The table below lists the ionisation energy and band gap of 9 sheets that contain hafnium, calculated with PBEsol in GPAW 26.7.0. The geometries had been optimized with PBE+D3(BJ) prior to the calculations reported here.

| crystal | form | ionisation energy (eV) | band gap (eV) |
|---|---|---|---|
| ZrHfS4 | single layer | 6.361 | 1.010 |
| HfS2 | 3 layers | 6.297 | 0.989 |
| HfPtS4 | 2 layers | 6.165 | 0.918 |
| HfS3 | 2 layers | 5.863 | 0.911 |
| Hf3Se2S4 | 2 layers | 5.861 | 0.662 |
| HfSeS | parallel, S over S | 5.716 | 0.496 |
| Hf2Se3S | 2 layers | 5.577 | 0.327 |
| ZrHf2Se6 | 3 layers | 5.448 | 0.159 |
| LiHf2CuSe5 | 2 layers | 4.600 | 0.247 |

The ionisation energy and the band gap tend to rise together: where the ionisation energy is higher, the band gap is mostly larger too. The comparison of ZrHf2Se6 with LiHf2CuSe5 departs from the trend: the ionisation energy is 5.448 eV for ZrHf2Se6 and 4.600 eV for LiHf2CuSe5, but the band gap is 0.159 eV and 0.247 eV, so ZrHf2Se6 has the smaller value. The band gap ranges from 0.159 eV for ZrHf2Se6 to 1.010 eV for ZrHfS4. Of the crystals in the table, 5 contain selenium. Their mean band gap is 0.378 eV, against 0.957 eV for the others.